Calculations with HSE06 in VASP 6.6.1 give the Young's modulus and elastic constant C12 for the 19 crystals that contain oxygen in the table below.

| crystal | structure | Young's modulus (GPa) | C12 (GPa) |
|---|---|---|---|
| CaSiO3 | cubic perovskite | 415.07 | 172.9 |
| NaTaO3 | cubic perovskite | 314.33 | 80.4 |
| ZrSiO4 | I4_1/amd | 279.68 | 66.3 |
| Hf2SiGeO8 | I-4m2 | 277.96 | 81.3 |
| TaAgO3 | cubic perovskite | 274.79 | 107.3 |
| MgAl2O4 | spinel | 273.38 | 162.0 |
| ZrHfSiGeO8 | I-4m2 | 267.27 | 77.9 |
| LaAlO3 | R-3c | 260.26 | 160.3 |
| Zr2SiGeO8 | I-4m2 | 257.44 | 76.6 |
| Ba2HfTiO6 | P4mm | 254.26 | 94.9 |
| Ba2TiSnO6 | P4mm | 240.03 | 83.5 |
| MgGa2O4 | spinel | 223.96 | 154.8 |
| Al2CuAgO4 | P-6m2 | 184.05 | 83.7 |
| GaWBiO6 | P312 | 171.99 | 135.3 |
| Y2O3 | P-3m1 | 134.50 | 149.3 |
| YBiO3 | P-3m1 | 99.67 | 141.0 |
| Y2CuAgO4 | P-6m2 | 97.19 | 61.9 |
| Bi2O3 | P-3m1 | 78.52 | 124.9 |
| SiO2 | I-42d | 68.75 | -46.9 |

Knowing the elastic constant C12 of a crystal in this table tells us little about its Young's modulus. The mean elastic constant C12 is 71.3 GPa for the 6 crystals that contain silicon and 118.4 GPa for all the others. The elastic constant C12 ranges from -46.9 GPa for SiO2 up to 172.9 GPa for CaSiO3.